**Crystals that contain silver: formation energy and volume per atom**

This table holds calculated values for 9 crystals that contain silver. It gives their formation energy and volume per atom. PBE+U in VASP was used. Calculations like these cannot tell whether every crystal here can be made. Some are known only on paper.

```
crystal               formation energy (eV/atom)  volume per atom (Å³)
Gd3Tb5Ni2Ag2 (F-43m)                       -0.26                  25.3
Eu2AgGe3 (Fddd)                            -0.53                  25.2
CsMnAgO3 (Cmcm)                            -1.34                  16.2
Na3Cr2AgO6 (P6_322)                        -1.52                  13.8
LiVAg2O4 (Pmn2_1)                          -1.65                  13.9
V4Ni3AgO12 (C2/m)                          -1.82                  10.2
MgNiAg2F7 (Imma)                           -2.29                  13.1
VMnAgF6 (C2)                               -2.70                  14.8
Ti2CoAgF11 (C2/m)                          -3.10                  13.7
```

The largest value of the volume per atom is 25.3 Å³, for Gd3Tb5Ni2Ag2. The smallest is 10.2 Å³, for V4Ni3AgO12. Crystals with a larger volume per atom mostly have a higher formation energy.

One exception is VMnAgF6. It has a larger volume per atom than Na3Cr2AgO6 (14.8 Å³ against 13.8 Å³), but a lower formation energy (-2.70 eV/atom against -1.52 eV/atom). A further exception is Ti2CoAgF11 compared with V4Ni3AgO12. The volume per atom of Ti2CoAgF11 is larger, 13.7 Å³ compared with 10.2 Å³. Yet its formation energy, -3.10 eV/atom, is lower than the -1.82 eV/atom of V4Ni3AgO12. Split the table into the 3 crystals that contain vanadium and the rest. The mean volume per atom is 13.0 Å³ for the first group and 17.9 Å³ for the second.